Listed below are 11 films that contain cobalt together with their density of states near the Fermi level and maximum atomic spin moment. These quantities were computed at the PBE level, and SIESTA was used for all calculations. Prior to these calculations, all structures were relaxed at the PBEsol level.

```
crystal        crystal structure                    film  DOS within 0.2 eV of the Fermi level (states/eV per atom)  max. spin moment of an atom (μB)
CoRuSi2(100)                P2_1                  13.7 Å                                                        0.5                               0.5
CoNiSi2(110)                Pmm2                   8.6 Å                                                        0.6                               0.0
FeCo3Si4(001)                  –  9 Å, Fe at the surface                                                        0.7                               1.3
AlCoCu(110)         half-Heusler                   9.7 Å                                                        0.8                               1.1
LaCo2P2(101)              I4/mmm                   3.5 Å                                                        0.9                               0.4
AlFe2Co(110)              P4/mmm                   5.7 Å                                                        1.0                               2.5
Co6Ir(100)                  C2/m                   8.2 Å                                                        1.1                               1.8
CoAgIr(100)                 Imm2                   5.4 Å                                                        1.1                               2.1
CoPd(10-10)                 R-3m                   4.6 Å                                                        1.3                               2.1
FeCo(100)                   Cmmm                   4.2 Å                                                        1.3                               3.0
CoRu3(100)                  Imm2                   4.0 Å                                                        1.4                               1.7
```

On the whole, crystals with a higher density of states near the Fermi level are found to have a larger maximum atomic spin moment. Contrary to this tendency, CoRu3(100) has a higher density of states near the Fermi level than AlFe2Co(110) (1.4 states/eV per atom against 1.0 states/eV per atom), while its maximum atomic spin moment is smaller (1.7 μB against 2.5 μB). The largest maximum atomic spin moment in the table is found for FeCo(100) (3.0 μB), and the smallest for CoNiSi2(110) (0.0 μB).